### Calculated effective hole mass and minimum direct gap of crystals that contain oxygen

For 7 crystals that contain oxygen I computed the effective hole mass and minimum direct gap with N12 in VASP 6.6.1. The table gives the results.

| crystal | structure | hole mass (mₑ) | minimum direct gap (eV) |
|---|---|---|---|
| MgSiO3 | R3c | 1.8 | 6.10 |
| CaSiO3 | cubic perovskite | 0.9 | 5.54 |
| MgTiO3 | R3c | 2.1 | 3.56 |
| ZrTiZn2O6 | R3 | 2.4 | 3.28 |
| HfTiZn2O6 | R3 | 2.2 | 3.23 |
| LuAuO2 | P6_3/mmc | 0.8 | 2.81 |
| KTlO | C2/m | 1.7 | 1.74 |

Of all entries, ZrTiZn2O6 shows the largest effective hole mass, at 2.4 mₑ, while the smallest effective hole mass belongs to LuAuO2, at 0.8 mₑ. Across these crystals, the minimum direct gap shows no clear dependence on the effective hole mass. For the 3 crystals that contain titanium, the effective hole mass averages 2.2 mₑ, while the others average 1.3 mₑ.